Crystals that contain tellurium, computed Fermi velocities

Calculated Fermi velocities for 11 crystals that contain tellurium follow. Method: PBEsol, program: GPAW. All structures were relaxed with PBE before these calculations. The mass column is derived from the formula alone.

```
crystal  structure  mean atomic mass (u)  mean Fermi velocity (×10⁵ m/s)
Hg2TeSe       Amm2                151.94                             5.8
GaInTe2       R-3m                109.94                             8.5
InCuTe2       C2/m                108.39                             5.9
PdTeSe        P3m1                104.33                             5.9
AlInTe2       R-3m                 99.25                             6.8
In2TeN        R-3m                 92.81                             6.9
AlCuTe2       R-3m                 86.43                             5.6
Cu2TeSe      P-6m2                 83.42                             6.1
Mn2TeS       P-6m2                 67.38                             3.3
Mn2TeO       P-6m2                 63.37                             2.5
Al2TeN        R-3m                 48.89                             7.8
```

Sorting by Fermi velocity gives no recognisable pattern in mean atomic mass. The Fermi velocity of Hg2TeSe and InCuTe2 is almost equal, 5.8 ×10⁵ m/s and 5.9 ×10⁵ m/s. Their mean atomic mass differs clearly: 151.94 u against 108.39 u. The 4 crystals that contain indium have a mean Fermi velocity of 7.0 ×10⁵ m/s. The others average 5.3 ×10⁵ m/s. Fermi velocity ranges from 2.5 ×10⁵ m/s for Mn2TeO to 8.5 ×10⁵ m/s for GaInTe2.